Calculated elastic constant C11 and longitudinal speed of sound of crystals that contain calcium

This brief covers 17 crystals that contain calcium. Their elastic constant C11 and longitudinal speed of sound, as listed in the table, were calculated with MACE-MPA-0 in MACE.

| crystal | structure | C11 (GPa) | longitudinal speed of sound (km/s) |
|---|---|---|---|
| Ca2TiReO6 | Fm-3m | 342.04 | 7.084 |
| CaIrSO2 | P4/mmm | 284.28 | 5.490 |
| SrCaSn2O6 | P4/mmm | 279.71 | 6.758 |
| CaSn2PbO6 | P4/mmm | 274.86 | 6.030 |
| Ba4CaSn5O15 | P4/mmm | 253.62 | 6.116 |
| Ca2ZrTaO6 | P4/mmm | 245.40 | 6.758 |
| BaCaNb2O6 | P4mm | 237.15 | 6.499 |
| Ca3TiO5 | I4/mcm | 145.34 | 6.450 |
| CaTiSeO2 | P3m1 | 132.95 | 5.978 |
| BaCaC2O6 | R-3m | 122.32 | 4.952 |
| Ca3Cu8 | Im-3m | 97.64 | 4.333 |
| KCa4AsO3 | P-6m2 | 88.87 | 4.960 |
| Ba2Ca2BiSbS | I4mm | 69.39 | 3.455 |
| CaCu2SnSe4 | I-42m | 60.26 | 3.537 |
| CaHg | CsCl type | 50.81 | 2.749 |
| Ca3In3CdPb | R-3m | 40.74 | 2.799 |
| Ca2GaAgTe4 | I-42m | 38.79 | 3.034 |

In terms of longitudinal speed of sound, Ca2TiReO6 (7.084 km/s) and CaHg (2.749 km/s) mark the two ends of the range. A higher elastic constant C11 is, for the most part, accompanied by a higher longitudinal speed of sound. The tendency does not hold for CaIrSO2 compared with BaCaNb2O6. Although the elastic constant C11 of CaIrSO2 is higher, 284.28 GPa as opposed to 237.15 GPa, its longitudinal speed of sound of 5.490 km/s is lower than the 6.499 km/s of BaCaNb2O6. A mean longitudinal speed of sound of 6.098 km/s is found for the 11 entries that contain oxygen, as against 3.318 km/s for the others.